Values of formation energy, lattice parameter b and minimum optical phonon frequency for a set of crystals of space group Pm that contain phosphorus

The table below lists the formation energy, lattice parameter b and minimum optical phonon frequency of 12 crystals of space group Pm that contain phosphorus, calculated with MACE-MPA-0 in MACE. Do not count the mean atomic mass among the results. You can work it out from the formula.

\begin{tabular}{lrrrr}
\hline
crystal & formation energy (eV/atom) & mean atomic mass (u) & b (Å) & min. optical phonon at Γ (cm⁻¹) \\
\hline
Ta2NbPN2 & -0.76 & 85.63 & 3.0017 & 72.0 \\
Ga3InSb2P2 & -0.19 & 78.68 & 4.1850 & 41.6 \\
Al2In2BiP3 & -0.17 & 73.19 & 4.0771 & 33.6 \\
Fe3Rh3AsP2 & -0.45 & 68.13 & 3.5313 & 75.4 \\
AlGa7Sb2P6 & -0.33 & 59.03 & 3.9986 & 54.9 \\
InB3Sb2P2 & 0.15 & 56.59 & 3.3155 & 51.3 \\
Fe3Co3AsP2 & -0.40 & 53.47 & 3.3962 & 111.7 \\
Fe3Ni3AsP2 & -0.39 & 53.39 & 3.3806 & 81.6 \\
Si2Ge3SnP8 & 0.11 & 45.75 & 3.6898 & -123.7 \\
Al6As4PN & -0.53 & 42.21 & 3.8308 & 65.3 \\
Si3Ge3P8 & 0.09 & 39.28 & 3.6585 & -127.8 \\
Si3P2N2 & -0.33 & 24.89 & 3.0996 & 60.0 \\
\hline
\end{tabular}

The minimum optical phonon frequency and the formation energy tend to move in opposite directions in this table. A crystal with a higher minimum optical phonon frequency will most often have a lower formation energy. A few may break the pattern. Not every pair follows the trend. For Fe3Co3AsP2 the minimum optical phonon frequency is 111.7 cm⁻¹ and the formation energy is -0.40 eV/atom. For Ta2NbPN2 they are 72.0 cm⁻¹ and -0.76 eV/atom. So Fe3Co3AsP2 has the higher minimum optical phonon frequency, but its formation energy is higher. In this table, 3 crystals contain silicon. Their mean minimum optical phonon frequency is -63.8 cm⁻¹. The remaining crystals average 65.3 cm⁻¹. Read the minus signs in this table with care. Each negative phonon frequency marks an imaginary frequency. So the structure, in this form, is not stable.